Crystals that contain sulfur: density of states near the Fermi level, band gap, volume per atom and density

The table below lists the density of states near the Fermi level, band gap, volume per atom and density of 13 crystals that contain sulfur, calculated with PBE in GPAW. The band gaps given by PBE are as a rule smaller than measured band gaps.

```
crystal,DOS within 0.2 eV of the Fermi level (states/eV per atom),band gap (eV),volume per atom (Å³),density (g/cm³)
BiS (rock salt),0.749,0.00,26.282,7.61
CuS2 (Pnnm),0.448,0.00,16.830,4.20
ZrWS2 (Pmm2),0.545,0.00,16.000,8.80
ZrCS (C2/m),0.244,0.00,15.142,4.95
Sc2MnS4Cl2 (I4/mmm),0.531,0.00,28.475,2.23
In4Se2SCl (Cm),0.497,0.00,29.137,4.88
Li2VS2 (P-4m2),0.393,0.00,18.722,2.29
GaS (rock salt),0.440,0.00,18.293,4.62
GePbS4 (Cmmm),0.420,0.00,23.806,4.74
Mg3PbS4 (Pm-3m),0.021,0.00,20.666,4.10
Zn4Se3S (Pm-3m),0.250,0.00,18.620,5.91
CrTlS2 (R3m),0.418,0.00,21.956,6.06
Zn4Bi2S (P4/mmm),0.386,0.00,25.258,6.68
```

For the crystals listed, the density and the density of states near the Fermi level appear to be unrelated in any clear way. Of all entries, Sc2MnS4Cl2 has the lowest density at 2.23 g/cm³, and ZrWS2 the highest at 8.80 g/cm³.